The table lists the ionisation energy and minimum direct gap of 11 films with (100) faces, all calculated with PBE0@PBE in GPAW. All calculations start from structures previously relaxed with PBEsol.

```
crystal,crystal structure,film,ionisation energy (eV),minimum direct gap (eV)
CsCSN(100),Pnma,4.0 Å,6.983,5.97
Ga3In2As5(100),C2,18.5 Å,5.408,2.01
GaInTeS(100),Pmn2_1,8.2 Å,6.132,1.77
MgSiN2(100),Pna2_1,10.6 Å,6.111,4.35
GeO2(100),P4_12_12,5.0 Å,10.186,6.30
Al2GaP2N(100),Imm2,7.2 Å,6.110,2.24
Zr3S2O4(100),–,"8 Å, S at the surface",7.535,3.87
RbAsC2N2(100),–,"9 Å, As at the surface",5.471,3.90
K2PtH4(100),I4/mmm,8.5 Å,6.382,4.76
AlInO3(100),C2/m,18.9 Å,8.193,4.93
Al3In2As5(100),Imm2,8.3 Å,5.949,2.39
```

- At 10.186 eV, the ionisation energy of GeO2(100) is the highest in the set. That of Ga3In2As5(100), 5.408 eV, is the lowest.
- Where the minimum direct gap is larger, the ionisation energy is usually higher too.
- An exception is RbAsC2N2(100) against GaInTeS(100): RbAsC2N2(100) has the larger minimum direct gap of the two (3.90 eV against 1.77 eV), yet its ionisation energy of 5.471 eV is lower than that of GaInTeS(100) (6.132 eV).
- A further case runs counter to this pattern. Of the two, MgSiN2(100) has the larger minimum direct gap (4.35 eV, against 3.87 eV for Zr3S2O4(100)), and still its ionisation energy is lower, with 6.111 eV compared with 7.535 eV.
- Of the entries, 3 contain oxygen, and their mean ionisation energy is 8.638 eV, compared with 6.068 eV for the remaining crystals.
- With a minimum direct gap of 3.87 eV for Zr3S2O4(100) and 3.90 eV for RbAsC2N2(100), the two are almost alike in this respect, while their ionisation energies of 7.535 eV and 5.471 eV differ clearly.